**Computed values of longitudinal speed of sound and bulk modulus for crystals that contain antimony**

For 9 crystals that contain antimony, the longitudinal speed of sound and bulk modulus were obtained from PBEsol calculations carried out with VASP 6.6.1, and the results are collected in the following table.

```
crystal       structure  longitudinal speed of sound (km/s)  bulk modulus (GPa)
Na3Sb            I4/mmm                               3.594               23.45
GaIn2Sb2As         Imm2                               3.795               48.82
NaMgSb           P4/nmm                               3.817               28.72
AlGaIn2Sb4        I-42m                               3.832               46.19
AlIn2Sb2As         P3m1                               3.965               49.71
Sc4BiSb3          Pm-3m                               4.320               69.81
Al2GaInB2Sb6         C2                               4.421               62.28
LuYNi2Sb2         P-4m2                               4.716              104.66
Al2BSb3            P3m1                               4.769               61.54
```

The extremes of the bulk modulus in this set are LuYNi2Sb2, at 104.66 GPa, and Na3Sb, at 23.45 GPa, the former being the highest and the latter the lowest. A higher bulk modulus is usually accompanied by a higher longitudinal speed of sound in this table. An exception is Sc4BiSb3 compared with Al2BSb3. Its bulk modulus is higher: 69.81 GPa versus 61.54 GPa. Its longitudinal speed of sound is lower: 4.320 km/s versus 4.769 km/s.